### Table of net spin moments per atom for crystals of space group R3m

The table lists net spin moments per atom for 11 crystals of space group R3m, calculated with r2SCAN in the unnamed code. Mean atomic mass is taken from the formula alone.

\begin{tabular}{lrr}
\hline
crystal & net moment per atom (μB) & mean atomic mass (u) \\
\hline
TiNb2Co7Mo3 & 0.899 & 71.85 \\
V4SeS7 & 0.341 & 42.26 \\
Ni3Ag4Rh & 0.323 & 88.81 \\
TiTa2NbCo8 & 0.957 & 81.18 \\
Mn3PO7 & 1.091 & 27.98 \\
Nb2Co7WMo3 & 0.868 & 82.31 \\
ZrNb2Co7Mo3 & 0.902 & 75.19 \\
TaNb2Co7Mo3 & 0.912 & 82.09 \\
Ta3Nb3Fe7 & 1.078 & 93.27 \\
Nb2Co7Mo4 & 0.913 & 75.55 \\
Ta2Co7Mo4 & 0.889 & 89.09 \\
\hline
\end{tabular}

The largest net spin moment per atom belongs to Mn3PO7 (1.091 μB), the smallest net spin moment per atom to Ni3Ag4Rh (0.323 μB). Here mean atomic mass says little about net spin moment per atom. Mean net spin moment per atom: 0.933 μB for the 7 crystals that contain niobium, 0.661 μB for the others. With mean atomic mass at 88.81 u for Ni3Ag4Rh and 89.09 u for Ta2Co7Mo4, net spin moment per atom still separates them: 0.323 μB and 0.889 μB.